Calculations with MACE-MPA-0 in MACE gave the lattice parameter a and formation energy of 10 crystals of space group Fm-3m that contain chlorine, which are listed here.

```
crystal,a (Å),formation energy (eV/atom)
Cs3BiCl6,11.9676,-1.7319
K3BiCl6,11.3557,-1.6573
K3SbCl6,11.2818,-1.6001
NaTlCl3,11.1342,-1.1307
K3ScCl6,10.9179,-2.1289
Li6HgCl8,10.5002,-1.6485
Li6CdCl8,10.4618,-1.7648
Li6ZnCl8,10.3558,-1.7723
Li6CuCl8,10.3315,-1.6424
K2InCuCl6,10.1740,-1.4165
```

At 11.9676 Å, the lattice parameter a of Cs3BiCl6 is the largest in the set. That of K2InCuCl6, 10.1740 Å, is the smallest. The formation energy and the lattice parameter a show no clear relation in this table.